### Table: density of states near the Fermi level and mean nearest-neighbour distance of crystals of two elements

Here you find 13 crystals of two elements, each with its density of states near the Fermi level and mean nearest-neighbour distance. These numbers come from PBE calculations run in SIESTA 5.4.2.

```
crystal   structure  DOS within 0.2 eV of the Fermi level (states/eV per atom)  mean nearest-neighbour distance (Å)
GaBi      NiAs type                                                       0.57                                 3.03
LuAg2        I4/mmm                                                       0.35                                 2.99
ScAl3    Cu3Au type                                                       0.34                                 2.91
HfOs      CsCl type                                                       0.14                                 2.83
CaGe2          R-3m                                                       0.16                                 2.77
Mo3Sb2         R-3m                                                       0.75                                 2.76
W2Mo           Fmmm                                                       0.52                                 2.75
AgIr3          Cmmm                                                       1.62                                 2.74
Cu2Te         F-43m                                                       0.21                                 2.65
AgAs2        I4/mcm                                                       0.39                                 2.59
Si5Sn3         P3m1                                                       0.06                                 2.52
Ni3S2           R32                                                       0.42                                 2.26
MgB2         P6/mmm                                                       0.24                                 2.03
```

Looking at the density of states near the Fermi level column, the values range from 0.06 states/eV per atom for Si5Sn3 up to 1.62 states/eV per atom for AgIr3. Knowing the mean nearest-neighbour distance of a crystal here does not tell you much about its density of states near the Fermi level. Compare CaGe2 and AgIr3: with a mean nearest-neighbour distance of 2.77 Å and 2.74 Å, they are very close, yet the density of states near the Fermi level is 0.16 states/eV per atom for one and 1.62 states/eV per atom for the other.